Calculated band gaps for crystals of space group R3 that contain selenium

Calculations with LAK, run in VASP, gave the band gaps of 7 crystals of space group R3 that contain selenium, which are listed in the table. The calculations started from crystal structures that had been relaxed with r2SCAN. The column for mean atomic mass was filled in from the formulas, not from the calculations.

```
crystal     band gap (eV)  mean atomic mass (u)
Mg2SiGeSe6            0.9                  62.3
Mg2HfGeSe6            0.5                  77.4
Cr4Se3S3              0.6                  54.1
Cd3Se2S               1.5                  87.9
Mg2TiGeSe6            0.2                  64.3
Zn3Se2S               2.5                  64.4
Mg2GeSnSe6            0.7                  71.4
```

Comparing the mean atomic mass with the band gap gave no clear pattern for the crystals in the table. Mg2TiGeSe6 and Zn3Se2S had nearly the same mean atomic mass (64.3 u and 64.4 u) but a clearly different band gap: 0.2 eV against 2.5 eV.